We calculated minimum direct gap and density for 15 crystals of space group Pmm2. The method was PBEsol, and the program was VASP.

| crystal | minimum direct gap (eV) | density (g/cm³) |
|---|---|---|
| SrTaNO2 | 0.93 | 8.0 |
| TaNbSe5 | 0.68 | 5.1 |
| BNO2 | 0.27 | 2.6 |
| GaAl3N4 | 2.50 | 4.2 |
| YAl2InN4 | 1.27 | 5.9 |
| CaHgAsI | 1.52 | 4.8 |
| Ca3ZnO4 | 2.15 | 3.5 |
| CaCdAsI | 1.38 | 3.9 |
| AlIn3P4 | 1.08 | 4.3 |
| Zn4Te3S | 0.91 | 5.5 |
| LaNbPb2O6 | 1.99 | 7.2 |
| Al2In2As3P | 0.84 | 4.5 |
| CaZnAsI | 1.55 | 3.8 |
| VGaPb2O6 | 0.98 | 8.0 |
| Ca2ZrTiO6 | 2.98 | 4.0 |

In these data, the density does not follow the minimum direct gap in any clear way. Ca2ZrTiO6 has the largest minimum direct gap in the table, at 2.98 eV. BNO2 has the smallest, at 0.27 eV.